Effective electron mass, band gap, volume per atom and effective hole mass of 10 crystals that contain gallium, from PBEsol calculations in the unnamed plane-wave code.

| crystal | structure | electron mass (mₑ) | band gap (eV) | volume per atom (Å³) | hole mass (mₑ) |
|---|---|---|---|---|---|
| Al3Ga2InAs4P2 | P1 | 0.086 | 1.12 | 22.7 | 0.2 |
| Ga2InAsP2 | Cc | 0.061 | 0.84 | 22.5 | 0.1 |
| Ga3InP4 | P3m1 | 0.163 | 0.83 | 21.4 | 0.3 |
| Y3Ga2InN6 | Cm | 0.173 | 1.26 | 12.5 | 0.6 |
| Y2Sc2GaIn2N7 | Imm2 | 0.377 | 1.21 | 12.3 | 0.5 |
| ScAl2Ga3N6 | P3m1 | 0.252 | 2.60 | 11.5 | 0.8 |
| GaN | wurtzite | 0.168 | 1.88 | 11.4 | 0.4 |
| YSc8Ga2InN12 | C2/m | 0.251 | 0.35 | 11.3 | 0.4 |
| GdAl2GaO6 | Cm | 0.820 | 2.67 | 11.3 | 1.9 |
| LaYGa2O6 | I-42m | 0.784 | 3.64 | 11.2 | 0.9 |

The largest effective electron mass belongs to GdAl2GaO6 at 0.820 mₑ, the smallest effective electron mass to Ga2InAsP2 at 0.061 mₑ. Crystals with a larger effective electron mass mostly have a larger effective hole mass. Against the trend, Y2Sc2GaIn2N7 has a larger effective electron mass than Y3Ga2InN6, 0.377 mₑ against 0.173 mₑ, while its effective hole mass of 0.5 mₑ is smaller than the 0.6 mₑ of Y3Ga2InN6. For the 6 crystals that contain indium, the mean effective electron mass is 0.185 mₑ, compared with 0.506 mₑ for the rest.

As is usual for PBEsol, the band gaps here are likely smaller than measured.